**A computational survey of formation energy, density, minimum optical phonon frequency and volume per atom in crystals that contain copper**

The following table summarizes calculated formation energy, density, minimum optical phonon frequency and volume per atom for 10 crystals that contain copper. The calculations employed SevenNet-0 as implemented in SevenNet.

| crystal | structure | formation energy (eV/atom) | density (g/cm³) | min. optical phonon at Γ (cm⁻¹) | volume per atom (Å³) |
|---|---|---|---|---|---|
| Cu3Ag3Sn2 | Pm | 0.0275 | 9.2 | 45.07 | 16.973 |
| AlCuF4 | R-3m | -2.3176 | 4.3 | -223.42 | 10.752 |
| Cu4SO | P-43m | -0.2185 | 5.4 | -33.66 | 15.617 |
| CaCu2Sn2 | P4/nmm | -0.3105 | 6.2 | -46.19 | 21.542 |
| SrLaCuTeO6 | F-43m | -1.9369 | 6.5 | -214.28 | 13.206 |
| CdCu2SiO4 | P-3m1 | -0.8812 | 5.7 | -39.89 | 12.139 |
| In3Cu5O4 | Cm | -0.5214 | 6.3 | -26.19 | 15.985 |
| NaCuHg | P-6m2 | 0.0563 | 7.4 | 43.36 | 21.360 |
| NiCuIr2 | P-6m2 | 0.1149 | 16.1 | 48.81 | 13.057 |
| CuGeSN | P6_3mc | 0.5893 | 3.9 | -116.44 | 19.534 |

With some exceptions, the crystals with a higher density also show a higher minimum optical phonon frequency. One departure from the trend concerns SrLaCuTeO6 and Cu4SO: the density of SrLaCuTeO6 is higher (6.5 g/cm³ versus 5.4 g/cm³), yet its minimum optical phonon frequency (-214.28 cm⁻¹) is lower than that of Cu4SO (-33.66 cm⁻¹).

In the phonon table, negative frequencies denote imaginary modes, which indicate that the structure is not dynamically stable in this form.